The table below lists 9 crystals that contain yttrium with their density of states near the Fermi level, volume per atom and density. All values were calculated with MS2 in GPAW 26.7.0.

| crystal | structure | DOS within 0.2 eV of the Fermi level (states/eV per atom) | volume per atom (Å³) | density (g/cm³) |
|---|---|---|---|---|
| YBi | rock salt | 0.15 | 30.8 | 8.0 |
| YSb | rock salt | 0.14 | 29.2 | 6.0 |
| YBi | CsCl type | 1.06 | 28.5 | 8.7 |
| YSb | CsCl type | 0.82 | 26.7 | 6.6 |
| YAs | rock salt | 0.09 | 24.4 | 5.6 |
| YP | rock salt | 0.08 | 22.8 | 4.4 |
| YAs | CsCl type | 0.48 | 22.5 | 6.1 |
| YP | CsCl type | 0.37 | 20.8 | 4.8 |
| YB6 | Pm-3m | 0.12 | 9.7 | 3.8 |

- The highest density of states near the Fermi level in the table belongs to YBi (CsCl type) (1.06 states/eV per atom). The lowest density of states near the Fermi level belongs to YP (rock salt) (0.08 states/eV per atom).
- On the whole, a higher density goes with a higher density of states near the Fermi level in this table. Expect some exceptions.
- Not every pair follows this. For YBi (rock salt) the density is 8.0 g/cm³ and the density of states near the Fermi level is 0.15 states/eV per atom. For YAs (CsCl type) they are 6.1 g/cm³ and 0.48 states/eV per atom. So the higher density here comes with the lower density of states near the Fermi level.